## Computed values of maximum atomic spin moment and maximum gap near the Fermi level for point defects in crystals that contain oxygen

Listed in the table are the maximum atomic spin moment and maximum gap near the Fermi level of 11 point defects in crystals that contain oxygen, computed with LDA using the VASP 6.6.1 code. Keep in mind that a different method, HSE06, was used to relax the crystal structures before these calculations were done.

```
crystal	crystal structure	defect	max. spin moment of an atom (μB)	max. gap near the Fermi level (eV)
Bi2SiO5	Cmc2_1	Ga-doped, cell of 32 atoms	0.2	2.5
Na3InP2O8	C2/m	Sn-doped, cell of 56 atoms	0.5	2.7
Al2O3	Pbcn	Sn-doped, cell of 40 atoms	0.3	3.6
Sr2SnO4	Cmce	P-doped, cell of 28 atoms	0.2	1.2
TiO2	I4_1/amd	Y-doped, cell of 54 atoms	0.1	2.0
AlWO4	C2/m	Br-doped, cell of 36 atoms	0.3	0.7
SiO2	C2/c	8.33% Br	0.3	2.8
Nb2O5	C2/c	H-doped, cell of 28 atoms	0.4	2.3
ScTaO4	P2/c	25% Ir	1.0	1.9
MgSiO3	C2/c	Bi-doped, cell of 40 atoms	0.2	3.2
La2MgHfO6	P2_1/c	8.33% N	0.5	3.3
```

The maximum atomic spin moment and the maximum gap near the Fermi level seem to vary independently in this set of crystals, with no clear pattern linking them. At one end of the range is Sn-doped Al2O3, whose maximum gap near the Fermi level is largest in the table at 3.6 eV, and at the other end is Br-doped AlWO4, whose maximum gap near the Fermi level is smallest, at 0.7 eV.